## Computed volume per atom and density, crystals that contain magnesium

Calculated volume per atom and density for 8 crystals that contain magnesium are tabulated here. Method: r2SCAN, program: VASP. The mean atomic mass is not a calculated result. It follows from the formula.

| crystal | mean atomic mass (u) | volume per atom (Å³) | density (g/cm³) |
|---|---|---|---|
| CsMg3 (Pmm2) | 51.46 | 37.86 | 2.3 |
| Mg2Ge (antifluorite) | 40.41 | 21.38 | 3.1 |
| SrMg3 (P-6m2) | 40.13 | 29.32 | 2.3 |
| MgZn2O3 (P-3m1) | 33.84 | 9.58 | 5.9 |
| Mg15Sn (P-6m2) | 30.21 | 22.46 | 2.2 |
| NaMgF3 (cubic perovskite) | 20.86 | 11.60 | 3.0 |
| MgO (WC type) | 20.15 | 9.58 | 3.5 |
| MgB (CsCl type) | 17.56 | 11.97 | 2.4 |

Crystals with a larger volume per atom mostly have a lower density. The comparison between CsMg3 and Mg15Sn breaks the pattern. The volume per atom is 37.86 Å³ for CsMg3 and 22.46 Å³ for Mg15Sn, but the density of CsMg3, 2.3 g/cm³, is higher than the 2.2 g/cm³ found for Mg15Sn. For density in g/cm³, take 1.6605 times the ratio of mean atomic mass (u) to volume per atom (Å³).